Here we look at 18 crystals that contain lanthanum. Their density and mean nearest-neighbour distance were calculated in SevenNet with SevenNet-0, and the table below shows the results.

```
crystal      structure  density (g/cm³)  mean nearest-neighbour distance (Å)
LaYH6O6            P-6              4.0                                1.193
LaSc2TiO6        P-3m1              4.6                                2.105
RbLaO2            R-3m              5.3                                2.608
KLaTiNbO6        F-43m              5.4                                2.154
LaCeB4C4          P4/m              5.5                                1.787
La2Ti3PdO10      I-4m2              5.6                                2.006
LaInCu2O4         C2/m              5.7                                1.946
LaYAl2O6           R-3              5.8                                2.005
La2AsN          P4/nmm              6.1                                2.565
LaAl2BiO6        P-3m1              6.1                                1.980
La2TiZnO6        Fm-3m              6.5                                2.119
Ba2LaTaO6          R-3              6.9                                2.208
LaRuSi          P4/nmm              6.9                                2.666
La2SnPbO2         P4mm              7.2                                2.640
LaCeCu2Sn2       P-6m2              7.4                                2.851
LaIrSi3           I4mm              7.5                                2.543
LaPtSi          I4_1md              9.0                                2.696
LaPt              Cmcm             10.9                                3.058
```

As a rule, though not without exceptions, the crystals whose density is higher are also those whose mean nearest-neighbour distance is larger. Not every pair follows the trend. Compare LaAl2BiO6 and RbLaO2: the density is 6.1 g/cm³ for LaAl2BiO6 and 5.3 g/cm³ for RbLaO2, while the mean nearest-neighbour distance is 1.980 Å and 2.608 Å, so here the mean nearest-neighbour distance is smaller for the crystal whose density is higher. The mean nearest-neighbour distance is largest for LaPt, at 3.058 Å, and smallest for LaYH6O6, at 1.193 Å.